Computed values of minimum direct gap and mean nearest-neighbour distance for crystals that contain oxygen

The table below lists the minimum direct gap and mean nearest-neighbour distance of 11 crystals that contain oxygen, as calculated with PBE+D3 in CP2K 2026.2.

```
crystal            minimum direct gap (eV)  mean nearest-neighbour distance (Å)
Ba2In2O5 (Ima2)                       0.82                               2.2444
LaCuSeO (P4/nmm)                      1.59                               2.4508
LuGa2InO6 (P-3m1)                     1.74                               2.0147
SnO2 (Fddd)                           1.80                               1.9429
BaO (rock salt)                       2.03                               2.7822
CeO2 (fluorite)                       2.16                               2.3602
MgZnO2 (P4/mmm)                       2.71                               2.1400
GeO2 (Fddd)                           3.03                               1.7444
NaNO3 (R-3c)                          3.30                               1.4963
LiNO3 (R-3c)                          3.36                               1.4464
Si2N2O (Cmc2_1)                       5.76                               1.6742
```

If the crystals are compared pairwise, the one with the larger mean nearest-neighbour distance mostly has the smaller minimum direct gap. Exceptions do occur. For BaO, a mean nearest-neighbour distance of 2.7822 Å is found together with a minimum direct gap of 2.03 eV, and for Ba2In2O5, a mean nearest-neighbour distance of 2.2444 Å together with a minimum direct gap of 0.82 eV. Thus BaO has the larger mean nearest-neighbour distance, but its minimum direct gap is larger.